### Calculated mean nearest-neighbour distance, bulk modulus and Debye temperature for crystals that contain copper

The table below lists the mean nearest-neighbour distance, bulk modulus and Debye temperature of 14 crystals that contain copper, all calculated with MACE-MPA-0 in MACE.

| crystal | mean nearest-neighbour distance (Å) | bulk modulus (GPa) | elastic Debye temperature (K) |
|---|---|---|---|
| FeCo2Ni4Cu (Pmm2) | 2.4911 | 191.9 | 485.8 |
| NiCuPt (P3m1) | 2.5481 | 187.0 | 329.1 |
| Co2NiCu (Imm2) | 2.4915 | 180.0 | 439.8 |
| CoCu (P-3m1) | 2.4753 | 158.5 | 394.1 |
| SrCu7O12 (Im-3) | 1.9365 | 153.1 | 467.4 |
| NiCu3O4 (Fmmm) | 1.9452 | 130.0 | 348.6 |
| Al9CuAgIr (P4mm) | 2.7163 | 103.9 | 241.6 |
| CuAg (P2_1/m) | 2.6194 | 99.2 | 242.9 |
| MnAlCdCu (P4mm) | 2.6317 | 98.7 | 332.6 |
| Al3Cu (Cu3Au type) | 2.7675 | 90.9 | 321.9 |
| BaCuO2 (Pmma) | 2.1459 | 83.4 | 303.4 |
| NaCu3O2 (R-3m) | 1.9044 | 70.9 | 159.8 |
| Cu2Ag2SO (Cmm2) | 1.9911 | 60.3 | 108.3 |
| LiCuSn (P6_3/mmc) | 2.7113 | 59.4 | 231.9 |

On the whole, a higher bulk modulus goes along with a higher Debye temperature in this set. This does not hold for NiCuPt and SrCu7O12: the bulk modulus of NiCuPt is higher (187.0 GPa compared with 153.1 GPa), but its Debye temperature is lower, 329.1 K against 467.4 K. Averaged over the 3 entries that contain cobalt, the Debye temperature is 439.9 K, while the remaining crystals average 280.7 K. The Debye temperature spans from 108.3 K for Cu2Ag2SO up to 485.8 K for FeCo2Ni4Cu.

Keep in mind that this kind of calculation says nothing about whether every one of these crystals can be made. Some are known only on paper.